Values of densities of states near the Fermi level were computed with SCAN in VASP for 21 crystals that contain silicon. They are listed below. The crystal structures had been relaxed with PBE before these calculations. The mean atomic mass is not a result of the calculations. It follows directly from the chemical formula.

```
crystal      structure  DOS within 0.2 eV of the Fermi level (states/eV per atom)  mean atomic mass (u)
Ti3TaSi2Ge2       Pmmm                                                       0.54                  65.7
HfTi3Si4            Pm                                                       0.27                  54.3
Ti4Si3Ge          P2/m                                                       0.49                  43.5
NiPdSi2         Pmn2_1                                                       0.25                  55.3
VSiGe             I4mm                                                       0.42                  50.6
Co3PtSi3Ge          R3                                                       0.45                  66.1
NiIrSi2         Pmn2_1                                                       0.16                  76.8
Si5Ge2C3           R3m                                                       0.21                  32.2
CoIrSi2         Pmn2_1                                                       0.36                  76.8
TiSi2             Cmcm                                                       0.25                  34.7
TiTaSi2         P2_1/m                                                       0.50                  71.2
PtSi             P2_13                                                       0.18                 111.6
Zr3MoSi4            Pm                                                       0.48                  60.2
Ir6Si2Ge         P-62m                                                       0.89                 142.5
Si3Sn               C2                                                       0.14                  50.7
Si3Sn2Pb3           Pm                                                       0.39                 117.9
MnSi          P6_3/mmc                                                       0.35                  41.5
Hf3MoSi4            Pm                                                       0.37                  93.0
LiPdSi2           Cmcm                                                       0.39                  42.4
BaIn4Si3        P4/mmm                                                       0.43                  85.1
RuSi2         fluorite                                                       0.72                  52.4
```

The density of states near the Fermi level is highest for Ir6Si2Ge (0.89 states/eV per atom) and lowest for Si3Sn (0.14 states/eV per atom). The values show no clear connection between mean atomic mass and density of states near the Fermi level.